Listed: minimum optical phonon frequency, bulk modulus and maximum zone-centre phonon frequency without LO shift of 12 crystals of space group P3m1. All values were calculated with r2SCAN in the unnamed plane-wave code.

| crystal | min. optical phonon at Γ (cm⁻¹) | bulk modulus (GPa) | max. phonon at Γ, no LO shift (cm⁻¹) |
|---|---|---|---|
| SnPbC2 | 54.3 | 115.29 | 633.56 |
| WMoC | 159.8 | 309.56 | 613.27 |
| TiNb2MoN4 | 132.4 | 321.90 | 599.69 |
| SrCeO3 | 113.4 | 111.32 | 518.39 |
| Si5Ge | 91.3 | 92.85 | 506.50 |
| Si7Ge5 | 52.4 | 86.43 | 491.12 |
| Al3NiCu | 170.3 | 132.41 | 391.10 |
| Zn3TeS2 | 47.4 | 64.92 | 331.10 |
| InAlSb2 | 40.4 | 49.16 | 307.32 |
| CuAgRhIr | 54.1 | 200.82 | 236.17 |
| CuPdSnSb | 103.1 | 100.74 | 216.09 |
| ZnCdHgTe3 | 22.6 | 42.60 | 177.46 |

TiNb2MoN4 has the highest bulk modulus (321.90 GPa) and ZnCdHgTe3 the lowest bulk modulus (42.60 GPa). Crystals with a higher bulk modulus mostly have a higher minimum optical phonon frequency as well. Against the tendency, the minimum optical phonon frequency of CuAgRhIr is lower than that of SrCeO3 (54.1 cm⁻¹ against 113.4 cm⁻¹), although CuAgRhIr has the higher bulk modulus (200.82 GPa against 111.32 GPa).

It is not shown by these calculations that all of the crystals can be made. Some exist only on paper.